Below are the band gaps of 9 crystals of four elements, as calculated using PBEsol+D3(BJ) in GPAW. Structural relaxation was carried out separately, with r2SCAN, prior to these calculations. Mean atomic masses are taken from the formulae rather than from the calculations.

```
crystal      structure  mean atomic mass (u)  band gap (eV)
ZnGaSbS            R3m                  72.2           0.00
MgZnIn4O8        F-43m                  48.4           1.56
Mg3Zn3Se4S2      P-4m2                  54.1           1.84
Al2In6AsP7        P3m1                  64.7           0.88
Ga3InAsP3           Cm                  61.5           0.91
Cu4SiGeTe6          Cm                  93.4           0.00
GaCu2AgSe4       I-42m                  77.6           0.00
AlGaAsP            R3m                  50.7           1.21
Ga2SbAs2P           Cm                  73.7           0.00
```

There is a general tendency for the mean atomic mass to be lower where the band gap is larger. Mg3Zn3Se4S2 and MgZnIn4O8 are an exception: the band gap of Mg3Zn3Se4S2 is larger (1.84 eV against 1.56 eV), but its mean atomic mass of 54.1 u is higher than that of MgZnIn4O8 (48.4 u). For the 5 entries that contain gallium, the mean band gap is 0.42 eV. The remaining entries have a mean of 1.07 eV.